## A look at band gap, ionisation energy and electron affinity in films with (110) faces

The table below gathers 10 films with (110) faces and gives their band gap, ionisation energy and electron affinity, all calculated with LDA in GPAW. All values refer to crystal structures that were relaxed beforehand with r2SCAN.

<table>
<tr><th>crystal</th><th>crystal structure</th><th>film</th><th>band gap (eV)</th><th>ionisation energy (eV)</th><th>electron affinity (eV)</th></tr>
<tr><td>ZnS(110)</td><td>zinc blende</td><td>15.4 Å</td><td>2.161</td><td>6.3</td><td>4.11</td></tr>
<tr><td>C(110)</td><td>diamond</td><td>18.9 Å, H-capped</td><td>2.026</td><td>3.2</td><td>1.13</td></tr>
<tr><td>SrCaTe2(110)</td><td>P4/mmm</td><td>9.7 Å</td><td>1.772</td><td>4.8</td><td>2.98</td></tr>
<tr><td>ZnSe(110)</td><td>zinc blende</td><td>10.0 Å</td><td>1.633</td><td>5.9</td><td>4.24</td></tr>
<tr><td>SnC(110)</td><td>zinc blende</td><td>10.8 Å, H-capped</td><td>1.629</td><td>4.6</td><td>2.99</td></tr>
<tr><td>PbS(110)</td><td>rock salt</td><td>8.3 Å</td><td>1.222</td><td>4.8</td><td>3.62</td></tr>
<tr><td>ZrSnS4(110)</td><td>Imma</td><td>10.3 Å</td><td>0.996</td><td>6.4</td><td>5.40</td></tr>
<tr><td>HgTe(110)</td><td>zinc blende</td><td>9.2 Å</td><td>0.681</td><td>5.2</td><td>4.50</td></tr>
<tr><td>Pb2TeSe(110)</td><td>P4mm</td><td>9.5 Å</td><td>0.556</td><td>4.9</td><td>4.34</td></tr>
<tr><td>InSb(110)</td><td>zinc blende</td><td>7.0 Å</td><td>0.257</td><td>4.7</td><td>4.45</td></tr>
</table>

C(110) has the lowest ionisation energy in the table (3.2 eV), and ZrSnS4(110) the highest (6.4 eV). Broadly speaking, a higher ionisation energy goes hand in hand with a larger electron affinity in this table. Not every crystal follows suit. Although ZnS(110) exceeds InSb(110) in ionisation energy, with 6.3 eV against 4.7 eV, its electron affinity of 4.11 eV is smaller than that of InSb(110), which is 4.45 eV. A mean ionisation energy of 5.8 eV for the 3 crystals that contain sulfur stands against 4.8 eV for all the others.